Using the unnamed code and r2SCAN, the maximum atomic spin moment and degree of spin polarisation near the Fermi level were calculated for 12 crystals that contain iron, as listed in the table below. The crystal structures were relaxed with LDA before these calculations.

```
crystal            max. spin moment of an atom (μB)  degree of spin polarisation (%)
Mn2FeCoB4 (Pm)                                1.874                            52.19
Fe3CoB2 (Fmm2)                                2.340                            43.89
Mn2FeCo (Pmmm)                                2.832                            62.51
Fe3CoNiPt (P3m1)                              2.881                            58.30
FeCo2Pt (C2/m)                                2.910                            67.75
FeCo5Pd2 (P3m1)                               2.926                            66.45
Fe2Co3Ni3 (P-4m2)                             2.943                            58.68
FeNi (CsCl type)                              2.985                            78.32
Fe2SeO (I-4m2)                                3.071                            45.05
Fe3NiPdPt (P3m1)                              3.079                            59.83
FePt (CsCl type)                              3.181                            73.57
BiFeO3 (R3c)                                  3.407                            45.55
```

Knowing the degree of spin polarisation near the Fermi level of a crystal in this table tells you little about its maximum atomic spin moment. BiFeO3 has the largest maximum atomic spin moment in the table, at 3.407 μB, and Mn2FeCoB4 the smallest, at 1.874 μB.